# Computed Fermi velocity and lattice parameter a for a set of crystals of space group I4/mmm

Using GPAW 26.7.0 at the LDA level, we have calculated the Fermi velocity and lattice parameter a of 9 crystals of space group I4/mmm. The results are collected in the table below. The mean atomic mass requires no calculation, as it is fixed by the chemical formula.

```
crystal  mean Fermi velocity (×10⁵ m/s)   a (Å)  mean atomic mass (u)
Ba2Hg                               4.4  4.0998                   158
Cu                                 11.1  2.8864                    64
Rh                                  5.4  3.2191                   103
TaGe2                               7.9  3.3349                   109
NbAl3                               3.0  3.7936                    43
WAs2                                5.4  3.0815                   111
AlAu2                              11.6  3.3061                   140
CdAg3                              14.0  4.0557                   109
PdPb2                               8.0  3.3254                   174
```

The Fermi velocity is highest for CdAg3, at 14.0 ×10⁵ m/s, and lowest for NbAl3, at 3.0 ×10⁵ m/s. Comparison of the lattice parameter a with the Fermi velocity reveals no consistent trend across these crystals. Comparing Ba2Hg with CdAg3, the lattice parameter a is almost unchanged (4.0998 Å and 4.0557 Å), yet the Fermi velocity separates them clearly, with 4.4 ×10⁵ m/s and 14.0 ×10⁵ m/s.